### Crystals that contain aluminium compared by minimum optical phonon frequency and maximum zone-centre phonon frequency without LO shift

The table lists the minimum optical phonon frequency and maximum zone-centre phonon frequency without LO shift of 9 crystals that contain aluminium, calculated with PW91 in VASP.

```
crystal            min. optical phonon at Γ (cm⁻¹)  max. phonon at Γ, no LO shift (cm⁻¹)
AlN (wurtzite)                              238.83                                 710.4
YAl3 (Fm-3m)                                140.70                                 238.0
AlInSbAs (Pmm2)                              55.73                                 315.4
NbMnAlCo (F-43m)                            213.05                                 320.9
ScAl3N4 (Pm-3m)                             248.87                                 692.7
ScAl2GaN4 (P-42m)                           206.21                                 690.9
AlCu2Ru (Heusler)                           176.72                                 258.1
AlFe3 (Fm-3m)                               205.24                                 352.3
AlGaSbAs (P3m1)                              49.15                                 343.4
```

At 710.4 cm⁻¹, the maximum zone-centre phonon frequency without LO shift of AlN is the highest. At 238.0 cm⁻¹, that of YAl3 is the lowest. Crystals with a higher minimum optical phonon frequency mostly have a higher maximum zone-centre phonon frequency without LO shift. An exception: AlCu2Ru has a higher minimum optical phonon frequency than AlGaSbAs (176.72 cm⁻¹ against 49.15 cm⁻¹), and still its maximum zone-centre phonon frequency without LO shift of 258.1 cm⁻¹ is lower than that of AlGaSbAs, 343.4 cm⁻¹. The 3 crystals that contain nitrogen have a mean maximum zone-centre phonon frequency without LO shift of 698.0 cm⁻¹, the others one of 304.7 cm⁻¹.